### Table of volume per atom and density for crystals that contain hafnium

Calculated volume per atom and density of 8 crystals that contain hafnium. Method vdW-DF-cx, program Quantum ESPRESSO. Unlike the other columns, mean atomic mass follows directly from the formula.

```
crystal     structure  volume per atom (Å³)  mean atomic mass (u)  density (g/cm³)
Hf2SiGe          Pmmm                  17.9                   114           10.631
HfAl           P4/mmm                  18.3                   103            9.336
HfC         rock salt                  12.3                    95           12.824
Hf3TiN4         Pm-3m                  11.0                    80           12.095
HfNbPC         P4/mmm                  14.2                    79            9.168
Hf2Nb2PC2N     I4/mmm                  12.8                    76            9.937
HfNbCN         P4/mmm                  11.3                    74           10.904
HfB2           P6/mmm                   9.8                    67           11.359
```

HfAl has the largest volume per atom (18.3 Å³), and HfB2 has the smallest volume per atom (9.8 Å³). Crystals with a larger volume per atom mostly have a lower density.

For HfC the volume per atom is larger than for HfB2 (12.3 Å³, 9.8 Å³), but the density is higher (12.824 g/cm³, 11.359 g/cm³). Although its volume per atom is larger, HfC has the higher density of the two. Its mean atomic mass, 95 u compared with 67 u for HfB2, more than makes up for the extra volume. For the 3 crystals that contain nitrogen, the mean volume per atom is 11.7 Å³, compared with 14.5 Å³ for the rest.